For 11 crystals of two elements I computed the densities with PET-MAD-S 1.6. The calculations were carried out in UPET, and the table summarizes the results. I obtained the mean atomic mass from the chemical formula alone, not from the calculations.

| crystal | structure | density (g/cm³) | mean atomic mass (u) |
|---|---|---|---|
| HfPt | Cmcm | 16.7 | 187 |
| HfO2 | Pnma | 11.8 | 70 |
| Au2S | Pn-3m | 9.5 | 142 |
| HfBe2 | P6/mmm | 8.3 | 66 |
| TaAl2 | fluorite | 6.5 | 78 |
| TlCl | rock salt | 6.0 | 120 |
| MgZr | WC type | 4.3 | 58 |
| TiO2 | P4_2/mnm | 4.3 | 27 |
| ZnS | P6_3/mmc | 4.2 | 49 |
| GeO2 | C222_1 | 3.6 | 35 |
| Rb2S3 | Cmc2_1 | 2.9 | 53 |

Crystals with a higher density tend to have a higher mean atomic mass as well, although the trend is not strict. The trend breaks down for TiO2 relative to Rb2S3. Its density is higher, at 4.3 g/cm³ against 2.9 g/cm³, but its mean atomic mass is lower, at 27 u against 53 u. Rb2S3 has heavier atoms than TiO2 and is nevertheless less dense. This is because each atom of Rb2S3 occupies 30.569 Å³, compared with 10.399 Å³ in TiO2, which more than offsets the higher mass. I find a mean density of 12.3 g/cm³ for the 3 crystals that contain hafnium, and of 5.2 g/cm³ for the rest. The calculated density is lowest for Rb2S3, with 2.9 g/cm³, and highest for HfPt, with 16.7 g/cm³.